Table of formation energy and band gap for crystals that contain oxygen

The calculations covered 14 crystals that contain oxygen. They were done in SIESTA with vdW-DF. The table records the formation energy and band gap for each.

| crystal | structure | formation energy (eV/atom) | band gap (eV) |
|---|---|---|---|
| LaLuO3 | I4/mcm | −3.62 | 2.65 |
| ScAl3O6 | R3 | −3.28 | 5.03 |
| CaHf2SnO6 | Amm2 | −3.21 | 3.36 |
| Ba3WO6 | Fm-3m | −2.91 | 2.58 |
| IrO2 | rutile | −0.99 | 0.00 |
| TiVO4 | Imm2 | −2.98 | 0.00 |
| MgTaO3 | cubic perovskite | −2.55 | 0.00 |
| Hf2NbWO8 | Pm | −2.97 | 0.00 |
| LaAlO3 | I4/mcm | −3.54 | 3.64 |
| Zr2HfSnO8 | P-42m | −3.09 | 3.55 |
| LaScO3 | I4/mcm | −3.77 | 3.40 |
| NbWO5 | I4mm | −2.40 | 0.00 |
| LiV2O4 | P2/m | −2.51 | 0.00 |
| SnSiO4 | C2 | −2.10 | 2.23 |

We saw a tendency in the table. Where the formation energy was higher, the band gap was mostly smaller. The tendency failed for SnSiO4 and TiVO4. SnSiO4 had a higher formation energy (−2.10 eV/atom against −2.98 eV/atom). But its band gap of 2.23 eV was larger than the 0.00 eV of TiVO4.

Whether each crystal can be made was not settled by these calculations. Some are paper crystals only.